Table of densities of states near the Fermi level for crystals that contain nickel

The values in the table are computed ones: the densities of states near the Fermi level of 9 crystals that contain nickel, from LDA runs in Quantum ESPRESSO. The crystal structures were relaxed beforehand with PBEsol, a different method from the one used for these values. The mean atomic mass in the table is not a result of the calculations but follows directly from the formula.

```
crystal,structure,mean atomic mass (u),DOS within 0.2 eV of the Fermi level (states/eV per atom)
Mn3Ni2Pt3,P4mm,108.43,1.37
Fe3NiPtIr,P4mm,102.25,1.23
Fe2NiPt,R-3m,91.37,0.88
MnFeNiPt,P4mm,91.14,0.91
NiPd5Si3,Amm2,75.01,0.22
CoNi2Pd3Si3,I-4m2,64.43,0.66
CoNi2AuSi4,Pm,60.70,0.30
CoNi2PtSi4,Pm,60.47,0.29
Al3InNi4,Im-3m,53.82,0.43
```

The density of states near the Fermi level and the mean atomic mass broadly move together here. Where the density of states near the Fermi level is higher, the mean atomic mass is mostly higher too. Compare Al3InNi4 with NiPd5Si3. Although Al3InNi4 has a higher density of states near the Fermi level (0.43 states/eV per atom versus 0.22 states/eV per atom), its mean atomic mass is lower (53.82 u versus 75.01 u).